## Calculated longitudinal speed of sound and transverse speed of sound of crystals of space group R3

Calculations with MACE-MPA-0, run in MACE, provide the longitudinal speed of sound and transverse speed of sound of the 9 crystals of space group R3 listed below. The mean atomic mass is obtained from the formula, not from the computational results.

<table>
<tr><th>crystal</th><th>longitudinal speed of sound (km/s)</th><th>transverse speed of sound (km/s)</th><th>mean atomic mass (u)</th></tr>
<tr><td>MgTiGeSnO6</td><td>6.1</td><td>3.201</td><td>36.0</td></tr>
<tr><td>Na2NbSbO6</td><td>5.1</td><td>2.799</td><td>35.7</td></tr>
<tr><td>InCuSn2O6</td><td>5.1</td><td>2.632</td><td>51.2</td></tr>
<tr><td>LuScO3</td><td>6.2</td><td>3.409</td><td>53.6</td></tr>
<tr><td>AlCuSn2O6</td><td>6.4</td><td>3.226</td><td>42.4</td></tr>
<tr><td>BaScAlB2O7</td><td>5.9</td><td>2.466</td><td>28.6</td></tr>
<tr><td>ScGaO3</td><td>7.1</td><td>3.905</td><td>32.5</td></tr>
<tr><td>GaCuSn2O6</td><td>5.7</td><td>2.774</td><td>46.7</td></tr>
<tr><td>FeRuBi2O6</td><td>4.3</td><td>2.161</td><td>67.1</td></tr>
</table>

Among the crystals in the table, ScGaO3 has the highest longitudinal speed of sound, at 7.1 km/s, while FeRuBi2O6 has the lowest, at 4.3 km/s. As a rule, those crystals whose transverse speed of sound is higher also have a longitudinal speed of sound that is higher.

Not every pair follows the trend. Na2NbSbO6, whose transverse speed of sound is higher than that of BaScAlB2O7 (2.799 km/s versus 2.466 km/s), has a longitudinal speed of sound of 5.1 km/s, which is lower than the 5.9 km/s found for BaScAlB2O7. Splitting the table into the 3 crystals that contain scandium and the remainder gives mean longitudinal speeds of sound of 6.4 km/s and 5.5 km/s, respectively.